Calculations with SCAN, carried out in VASP 6.6.1, give the minimum direct gaps of the 11 crystals that contain gallium listed below. Before these calculations, all structures were relaxed with HSE06. The mean atomic mass follows from the chemical formula alone and is not a result of the calculations.

```
crystal	mean atomic mass (u)	minimum direct gap (eV)
TaNb3Ga4O16 (C2)	41.4	3.9
ScAlGa2O6 (C2/m)	30.7	2.4
GaCuO2 (R-3m)	41.3	2.2
Sc5GaN6 (C2/m)	31.5	1.7
AlGa3Ag4S8 (C2)	57.8	1.7
GaCuS2 (R-3m)	49.3	1.6
Al3Ga3Sb2As3P (Cm)	65.8	1.3
AlGa3Ag4Se8 (C2)	81.2	0.9
GaCuSe2 (R-3m)	72.8	0.7
AlGa3Ag4Te8 (C2)	105.5	0.7
GaCuSe2 (I-42d)	72.8	0.4
```

Of all the entries, TaNb3Ga4O16 reaches the largest minimum direct gap and GaCuSe2 (I-42d) the smallest minimum direct gap, at 3.9 eV and 0.4 eV respectively. In most cases, a crystal with a larger minimum direct gap has a lower mean atomic mass. Compared with Sc5GaN6, TaNb3Ga4O16 has the larger minimum direct gap (3.9 eV against 1.7 eV). Even so, its mean atomic mass is higher: 41.4 u against 31.5 u. Each step of the series GaCuO2 2.2 eV, GaCuS2 1.6 eV, GaCuSe2 (R-3m) 0.7 eV, in which one element is exchanged for the next heavier member of its group, brings a drop in minimum direct gap.